Distance to the site's neighbours and change in volume per atom of point defects in crystals that contain selenium

Distance to the site's neighbours and change in volume per atom of 13 point defects in crystals that contain selenium, from PBE+D3(BJ) calculations in VASP 6.6.1.

| crystal | crystal structure | defect | mean distance to neighbours (Å) | change in volume (%) |
|---|---|---|---|---|
| Sn4Se7S | P3m1 | As-doped, cell of 36 atoms | 2.71 | -2.0 |
| ZrHf2Se6 | P-3m1 | Ti-doped, cell of 36 atoms | 2.59 | -1.3 |
| MoSe2 | P6_3/mmc | 12.5% Nb, +3% biaxial strain in the (0001) plane | 2.57 | -0.7 |
| InSe | P-6m2 | 6.25% As | 2.61 | -0.7 |
| Hf2TiTe2Se4 | P3m1 | 12.5% Br | 2.75 | -0.4 |
| HfSe2 | CdI2 type | Zr-doped, −1.5% biaxial strain in the (0001) plane, cell of 27 atoms | 2.67 | 0.0 |
| Ta2WMoSe8 | Imm2 | 6.25% Sb | 2.91 | 0.2 |
| PtSeS | P3m1 | Ti-doped, cell of 24 atoms | 2.58 | 0.5 |
| HfSn2SeS5 | P3m1 | Sb-doped, cell of 36 atoms | 2.97 | 0.6 |
| BiSb3Te3Se3 | R3m | Cl-doped, cell of 30 atoms | 3.09 | 0.7 |
| InSbTe2Se | R3m | 14.3% Bi | 2.97 | 0.8 |
| Sn4Se5S3 | Cm | 12.5% Bi | 2.83 | 1.0 |
| Sn2SeS3 | P3m1 | 16.7% Br, −1% biaxial strain in the (0001) plane | 2.93 | 2.7 |

Crystals with a larger change in volume per atom mostly have a larger distance to the site's neighbours. Ti-doped PtSeS and As-doped Sn4Se7S go against this. Ti-doped PtSeS has the larger change in volume per atom (0.5 % against -2.0 %) but a smaller distance to the site's neighbours (2.58 Å against 2.71 Å).